Using MACE-MPA-0 in MACE, we calculated the Young's modulus, volume per atom and bulk modulus of 12 crystals that contain molybdenum, and the results are listed below.

| crystal | structure | Young's modulus (GPa) | volume per atom (Å³) | bulk modulus (GPa) |
|---|---|---|---|---|
| W3MoC4 | Amm2 | 585.5 | 10.256 | 458.6 |
| CrW3Mo2N6 | C2/m | 490.4 | 9.761 | 404.5 |
| ZrRuMo4N6 | P3m1 | 358.9 | 10.316 | 312.7 |
| CoMoSi | Pnma | 304.6 | 12.335 | 269.2 |
| NbMo | CsCl type | 194.4 | 16.902 | 254.2 |
| Ta2Co11NiMo2 | Amm2 | 275.4 | 11.889 | 231.0 |
| Co3Mo | Cu3Au type | 309.1 | 11.520 | 215.4 |
| MoSiGe | P3_212 | 313.4 | 14.393 | 208.0 |
| Au6Pt6W3Mo | I4mm | 130.2 | 16.732 | 198.7 |
| Au6Pt6WMo3 | I4mm | 123.2 | 16.740 | 188.5 |
| Ti4TaAl9Mo2 | Pmmm | 149.4 | 15.750 | 157.5 |
| MoAsP | Cmc2_1 | 228.9 | 15.550 | 151.9 |

The table spans Young's modulus values from 123.2 GPa for Au6Pt6WMo3 up to 585.5 GPa for W3MoC4. There is a general tendency for the Young's modulus to be lower in crystals whose volume per atom is larger. Counterexample: NbMo, volume per atom 16.902 Å³, Young's modulus 194.4 GPa, against Au6Pt6W3Mo, volume per atom 16.732 Å³, Young's modulus 130.2 GPa. The volume per atom is larger for NbMo, the Young's modulus higher.